**Formation energy and mean nearest-neighbour distance for a set of crystals that contain titanium**

Listed below are the formation energy and mean nearest-neighbour distance of 9 crystals that contain titanium. All values were obtained from calculations with SevenNet-l3i5 in SevenNet.

```
crystal      structure  formation energy (eV/atom)  mean nearest-neighbour distance (Å)
Zr2HfTiS2O6         C2                      -2.622                                 2.04
Zr3TiSe2O6          Pm                      -2.602                                 2.11
TiRuO3             R3c                      -1.890                                 1.98
HfTi3S8             Cm                      -1.223                                 2.35
Ti2Co2MoSi3       Cmcm                      -0.772                                 2.35
TiNbSi4           F222                      -0.570                                 2.57
ZrTiW2Si4           Pm                      -0.469                                 2.49
TiAl2         I4_1/amd                      -0.467                                 2.75
TiGa3N4          Pm-3m                      -0.378                                 2.14
```

A higher formation energy tends to go with a larger mean nearest-neighbour distance in this table. An exception is found in TiGa3N4 and TiNbSi4: TiGa3N4 has the higher formation energy of the two (-0.378 eV/atom against -0.570 eV/atom), yet its mean nearest-neighbour distance is smaller than that of TiNbSi4 (2.14 Å against 2.57 Å). Averaged over the 3 crystals that contain oxygen, the formation energy is -2.371 eV/atom, and averaged over the others, -0.646 eV/atom. In this set, the formation energy is highest for TiGa3N4 and lowest for Zr2HfTiS2O6, with values of -0.378 eV/atom and -2.622 eV/atom.